### Table of ionisation energy and electron affinity for single layers

The table below lists the ionisation energy and electron affinity of 9 single layers, calculated with LDA in VASP. The crystal structures were relaxed beforehand with r2SCAN.

```
crystal       ionisation energy (eV)  electron affinity (eV)
WTeSe                           5.13                   3.872
WTe2                            5.03                   4.019
GeP                             5.85                   4.283
GaIn5Te6                        5.57                   4.321
GaInSeS                         6.17                   4.647
Bi2Sb2Te4SeS                    5.42                   4.787
BiSbTe2Se                       5.42                   4.813
CdMoTeO6                        8.33                   5.074
CuF2                            7.78                   7.356
```

At 7.356 eV, CuF2 has the largest electron affinity in the table, and WTeSe, at 3.872 eV, has the smallest. In most cases, a crystal with a higher ionisation energy than another also has the larger electron affinity of the two. Compared with Bi2Sb2Te4SeS, GeP has a higher ionisation energy (5.85 eV versus 5.42 eV) but a smaller electron affinity (4.283 eV versus 4.787 eV), contrary to the general pattern.